# Calculated longitudinal speed of sound and elastic constant C44 of crystals that contain carbon

The longitudinal speed of sound and elastic constant C44 of 9 crystals that contain carbon follow, all computed in SevenNet with SevenNet-0.

```
crystal     structure  longitudinal speed of sound (km/s)  C44 (GPa)
Zr2InC       P6_3/mmc                                 5.0         41
Ta6CN2           P312                                 5.1         82
TiTa3Cr2C6         P3                                 5.1         47
ErTaC2           R-3m                                 5.3        113
Hf5CN4           R-3m                                 5.5        123
HfTa3C4         Pm-3m                                 6.0         98
HfC         rock salt                                 6.0        121
Hf6AlC7          R-3m                                 6.1        140
Ta4NbC5          R-3m                                 6.1        176
```

Splitting the table gives a mean longitudinal speed of sound of 5.9 km/s for the 4 crystals that contain hafnium and 5.3 km/s for the rest. As a rule, where the longitudinal speed of sound is higher, the elastic constant C44 is higher too. Not every pair follows the rule. The longitudinal speed of sound of HfTa3C4 is higher than that of Hf5CN4, 6.0 km/s against 5.5 km/s, yet its elastic constant C44, 98 GPa, is lower than that of Hf5CN4, 123 GPa.